# Calculated density, volume per atom and formation energy of crystals of space group P4/nmm

The following table gives calculated values for 12 crystals of space group P4/nmm. The density, volume per atom and formation energy were computed with SevenNet-l3i5, and all runs were performed with SevenNet.

```
crystal   density (g/cm³)  volume per atom (Å³)  formation energy (eV/atom)
YZnAsO                5.8                  17.7                       -1.82
Zn3SiO5               5.1                  11.0                       -1.80
LuS2                  7.1                  18.7                       -1.61
ThSbSe                8.9                  27.0                       -1.26
ZrHfC2                9.5                  12.9                       -0.93
In2PF                 5.3                  22.0                       -0.86
SrPd2As2              7.3                  20.5                       -0.79
LiCoAs                5.4                  14.4                       -0.53
LiMnAs                5.1                  14.7                       -0.45
HgHF                  9.9                  12.3                       -0.42
NaFeAs                4.8                  17.8                       -0.32
MgAlSi                2.4                  18.2                       -0.01
```

At the upper end of the range, ThSbSe reaches a volume per atom of 27.0 Å³. At the lower end stands Zn3SiO5, with 11.0 Å³. For these crystals, volume per atom and density appear to vary independently of each other. The density is obtained as the mean atomic mass divided by the volume per atom. With the mass in u and the volume in Å³, the quotient is multiplied by 1.6605 to give g/cm³.